Electron affinity and minimum direct gap across films with (110) faces that contain nitrogen

This table gives calculated electron affinity and minimum direct gap for 8 films with (110) faces that contain nitrogen. The calculations used PBEsol and were run in GPAW 26.7.0. The structures come from an earlier relaxation with PBE.

| crystal | crystal structure | film | electron affinity (eV) | minimum direct gap (eV) |
|---|---|---|---|---|
| YN(110) | rock salt | 6.9 Å | 1.908 | 1.0 |
| ScAlN2(110) | P4/mmm | 8.7 Å | 2.420 | 1.3 |
| MgHfN2(110) | I-42d | 8.6 Å | 2.676 | 1.4 |
| YScInN3(110) | I4mm | 7.1 Å | 3.089 | 0.7 |
| Al2Ga2PN3(110) | Fmm2 | 11.9 Å | 3.641 | 1.0 |
| GaN(110) | zinc blende | 8.0 Å | 4.366 | 1.6 |
| BN(110) | zinc blende | 9.0 Å | 4.489 | 2.6 |
| NbNO(110) | I4_1md | 7.0 Å | 4.575 | 1.8 |

Crystals with a larger minimum direct gap tend to have a larger electron affinity as well. ScAlN2(110) and YScInN3(110) go against this. ScAlN2(110) has the larger minimum direct gap (1.3 eV against 0.7 eV), yet its electron affinity is smaller (2.420 eV against 3.089 eV). Another exception is MgHfN2(110) compared with Al2Ga2PN3(110). Its minimum direct gap is larger, 1.4 eV against 1.0 eV. Its electron affinity, at 2.676 eV, is nonetheless smaller than that of Al2Ga2PN3(110), at 3.641 eV. Of all entries, NbNO(110) has the largest electron affinity (4.575 eV) and YN(110) the smallest electron affinity (1.908 eV).